Crystals that contain copper: calculated volume per atom and density

Listed here are 9 crystals that contain copper together with their volume per atom and density, as calculated in MACE at the MACE-MPA-0 level.

| crystal | structure | volume per atom (Å³) | density (g/cm³) |
|---|---|---|---|
| Al4Cu11Ag | P-4m2 | 12.870 | 7.4 |
| Cu3Pd | I4/mmm | 12.926 | 9.5 |
| AlCuPt2 | P4/mmm | 14.089 | 14.2 |
| SrCu2P2 | I4/mmm | 16.922 | 5.4 |
| LaCuO2 | R-3m | 18.422 | 5.3 |
| La2Al4Cu3Ag3 | Amm2 | 18.956 | 6.6 |
| Cu5Au3Sb8 | P-3m1 | 21.696 | 9.0 |
| Na3CuBr4 | P-43m | 32.672 | 2.9 |
| Lu3CuTe2S3 | P-62m | 36.186 | 4.8 |

Where the volume per atom is larger, the density is usually lower, although the relation is not strict. Compare Cu5Au3Sb8 and SrCu2P2: the volume per atom is larger for Cu5Au3Sb8 (21.696 Å³ as opposed to 16.922 Å³), yet the density of Cu5Au3Sb8 is higher, at 9.0 g/cm³ against 5.4 g/cm³.

Heavier atoms on average, 118 u against 55 u, explain why Cu5Au3Sb8 is denser than SrCu2P2 although its volume per atom is larger. Density being mean atomic mass divided by volume per atom, the mass wins out here. Crystals that contain aluminium, of which there are 3, have a mean volume per atom of 15.305 Å³. The rest average 23.137 Å³.